### Computed Young's modulus and bulk modulus for a set of crystals of three elements

For 11 crystals of three elements, the Young's modulus and bulk modulus given below were obtained from PET-OMat-S calculations performed with UPET.

```
crystal    structure  Young's modulus (GPa)  bulk modulus (GPa)
ZnCoSn8         C222                     49               48.11
Mg3CdGe2       Pn-3m                     64               44.06
Ba4Si5Ge3         C2                     62               40.48
TiTaSi        P3_212                    216              165.05
Al3NiRu3          Cm                    233              192.83
ZnNiSn2        P-3m1                     82               74.44
ZrTi4N5         I4/m                    359              256.46
Co6NiRh           Pm                    237              152.59
Ru3GaC         Pm-3m                    334              241.38
ScAlAs2         P3m1                     36               57.45
TiAl5Cu       P4/mmm                    112               94.30
```

The Young's modulus ranges from 36 GPa for ScAlAs2 to 359 GPa for ZrTi4N5. In general, a higher bulk modulus is accompanied by a higher Young's modulus. One departure from the trend involves ScAlAs2 and Mg3CdGe2: ScAlAs2 has the higher bulk modulus of the two (57.45 GPa versus 44.06 GPa) but the lower Young's modulus (36 GPa versus 64 GPa).